# Table of shear modulus and Poisson's ratio for crystals that contain nitrogen

We calculated the shear modulus and Poisson's ratio of 9 crystals that contain nitrogen with PET-OMAD-S. The calculations were run in UPET, and the results are collected in the table below.

```
crystal           shear modulus (GPa)  Poisson's ratio
MgHfAl4N6 (Cm)                  86.44             0.29
WMoN2 (Amm2)                   119.13             0.34
Ga6As5N (P31m)                  40.62             0.27
ScAlIn2N4 (Cmmm)               108.15             0.27
LuScInN3 (Imm2)                118.85             0.25
B8P7N (P3m1)                   152.24             0.17
YSc2AlN4 (Pmmm)                135.32             0.22
Zr2Ti2CN3 (R3m)                148.68             0.24
GaIn3As3N (Pm)                  30.09             0.30
```

- Of the crystals listed, B8P7N has the highest shear modulus, at 152.24 GPa, and GaIn3As3N has the lowest shear modulus, at 30.09 GPa.
- Broadly, the shear modulus moves against the Poisson's ratio: a higher Poisson's ratio mostly goes with a lower shear modulus.
- Compare WMoN2 with Ga6As5N: the Poisson's ratio of WMoN2 is higher (0.34 against 0.27), while its shear modulus is higher (119.13 GPa against 40.62 GPa). This runs against the tendency.

Whether all of these crystals can be prepared is not something these calculations can answer. Some are known only from calculations.